Below are mean nearest-neighbour distance, band gap and layer spacing of 8 sheets that contain selenium, all computed with PBE+D3(BJ) using VASP.

```
crystal                            form  mean nearest-neighbour distance (Å)  band gap (eV)  layer spacing (Å)
Sc2CdSe4           parallel, Se over Se                                 2.55          1.293              13.69
Sc2Te2Se           parallel, Te over Te                                 2.77          0.427               9.74
Bi2TeSe2                       3 layers                                 2.95          0.650               9.68
Ga2In2TeSe3                    2 layers                                 2.55          0.929               8.33
GaSe         parallel, Se over a hollow                                 2.46          1.493               7.96
TaSeS            turned 180°, Se over S                                 2.51          0.000               6.66
ReMoSe2S2                      2 layers                                 2.43          0.000               6.26
Pt4SeS7                        2 layers                                 2.40          0.700               4.84
```

The largest mean nearest-neighbour distance belongs to Bi2TeSe2 (2.95 Å), the smallest to Pt4SeS7 (2.40 Å). Broadly, a crystal with a larger mean nearest-neighbour distance also has a larger layer spacing. Compared with Sc2CdSe4, Bi2TeSe2 has a larger mean nearest-neighbour distance (2.95 Å, 2.55 Å) and still a smaller layer spacing (9.68 Å, 13.69 Å).